### Calculated values of mean nearest-neighbour distance, density and formation energy for crystals that contain sulfur

For 10 crystals that contain sulfur, we calculated the mean nearest-neighbour distance, density and formation energy with SevenNet-0, using SevenNet 0.13.0. The results are given below. Mean atomic masses are obtained from the formula and are not results of the calculations.

```
crystal     structure  mean nearest-neighbour distance (Å)  density (g/cm³)  mean atomic mass (u)  formation energy (eV/atom)
Zn4Bi2S        P4/mmm                                2.784            6.670                101.65                        0.16
Ge3TeSeS         P3m1                                2.679            5.015                 76.09                       −0.17
Cd8Te4SeS3       P3m1                                2.663            5.206                 99.05                       −0.53
LuPb2AsS6      P4/mmm                                2.630            5.799                 85.67                       −0.44
In2CdS4        spinel                                2.596            4.661                 67.18                       −0.60
ZrHf3S8         P-42m                                2.547            5.964                 73.60                       −1.39
Mg6TeSeS4        P3m1                                2.509            2.617                 40.05                       −1.27
Ga2GeS          I-42d                                2.457            4.430                 61.03                       −0.31
AlCuSeS            Cc                                2.325            4.109                 50.39                       −0.73
Nb6C5S          P-31m                                2.258            7.263                 54.13                       −0.47
```

Where the mean nearest-neighbour distance is larger, the mean atomic mass is usually higher too. The trend does not hold for Mg6TeSeS4 and Nb6C5S. Although the mean nearest-neighbour distance of Mg6TeSeS4 is larger (2.509 Å compared with 2.258 Å), its mean atomic mass is lower, at 40.05 u against 54.13 u. The mean nearest-neighbour distance is largest for Zn4Bi2S (2.784 Å) and smallest for Nb6C5S (2.258 Å).